Below are 11 gallium-doped crystals. For each, density of states near the Fermi level and substitution energy were calculated with PBEsol, using the unnamed code.

| crystal | crystal structure | defect | DOS within 0.4 eV of the Fermi level (states/eV per atom) | substitution energy (eV) |
|---|---|---|---|---|
| AlSi2O6 | C222 | Ga-doped, cell of 36 atoms | 0.635 | 3.21 |
| CoSi2 | fluorite | Ga-doped, cell of 24 atoms | 0.241 | 2.50 |
| Ru2B3 | P6_3/mmc | Ga-doped, cell of 40 atoms | 0.248 | 2.19 |
| Si6GeC5 | Pmm2 | Ga-doped, cell of 48 atoms | 0.063 | 0.68 |
| Al2Ni12BiSb | Fmm2 | Ga-doped, cell of 32 atoms | 0.813 | 0.45 |
| AlFeCo2 | Heusler | Ga-doped, cell of 32 atoms | 0.448 | 0.43 |
| CaSi2 | R-3m | Ga-doped, −1.2% biaxial strain in the (0001) plane, cell of 48 atoms | 0.221 | 0.31 |
| TiV3Al2C2 | P3m1 | Ga-doped, cell of 32 atoms | 0.503 | -0.09 |
| GeSn6C5 | P3m1 | Ga-doped, cell of 36 atoms | 0.104 | -1.50 |
| CaCuO2 | P4/mmm | Ga-doped, cell of 32 atoms | 0.149 | -1.77 |
| IrO2 | Pa-3 | Ga-doped, cell of 24 atoms | 0.571 | -2.16 |

The density of states near the Fermi level is highest for Ga-doped Al2Ni12BiSb (0.813 states/eV per atom) and lowest for Ga-doped Si6GeC5 (0.063 states/eV per atom). Here the substitution energy says little about the density of states near the Fermi level. No clear trend is seen. The mean density of states near the Fermi level is 0.600 states/eV per atom for the 4 crystals that contain aluminium. It is 0.228 states/eV per atom for the rest. All defects are neutral. Energies refer to exchange of atoms with the pure elements.